# Band gaps of crystals of three elements, calculated values

Using rSCAN in VASP 6.6.1, we calculated the band gaps of 6 crystals of three elements, which the table below summarizes. Structural relaxation had been carried out with PBE before the present calculations. The mean atomic mass follows from the formula alone and does not depend on the calculations.

```
crystal	band gap (eV)	mean atomic mass (u)
ZrSiC2 (P3m1)	1.391	36
ZrTiSi2 (Pmn2_1)	0.000	49
SiSn3C4 (P-43m)	1.872	54
GaAlSb2 (F-43m)	0.452	85
InNi2Sb (Immm)	0.000	88
Pb5Se4S (Immm)	0.700	138
```

The mean atomic mass and the band gap show no clear relation in this set.